**Calculated density of states near the Fermi level, mean nearest-neighbour distance and formation energy for crystals of three elements**

In this exercise we look at 10 crystals of three elements. Their density of states near the Fermi level, mean nearest-neighbour distance and formation energy were calculated with LDA, using GPAW, and are listed in the table.

| crystal | DOS within 0.2 eV of the Fermi level (states/eV per atom) | mean nearest-neighbour distance (Å) | formation energy (eV/atom) |
|---|---|---|---|
| TaSiC2 (R3m) | 0.43 | 1.752 | 0.399 |
| TiGaNi (P-62m) | 0.59 | 2.449 | -0.619 |
| ZrTi3Si4 (Pmmm) | 0.56 | 2.607 | -0.602 |
| ScFeGe (P-62m) | 0.69 | 2.489 | -0.669 |
| RbYAl8 (C2/m) | 0.27 | 2.713 | -0.093 |
| ZrTiSi2 (Pmc2_1) | 0.30 | 2.511 | -0.900 |
| TaMo2N3 (P-6m2) | 0.45 | 2.162 | -0.988 |
| TaNbC (P2/m) | 0.34 | 2.162 | -0.607 |
| LaRu3Si2 (P6/mmm) | 0.91 | 2.539 | -0.619 |
| Si2GeC (R3m) | 0.23 | 2.016 | 0.345 |

In this table, no clear link between the density of states near the Fermi level and the mean nearest-neighbour distance can be seen. For the mean nearest-neighbour distance, the extremes are RbYAl8 at 2.713 Å and TaSiC2 at 1.752 Å.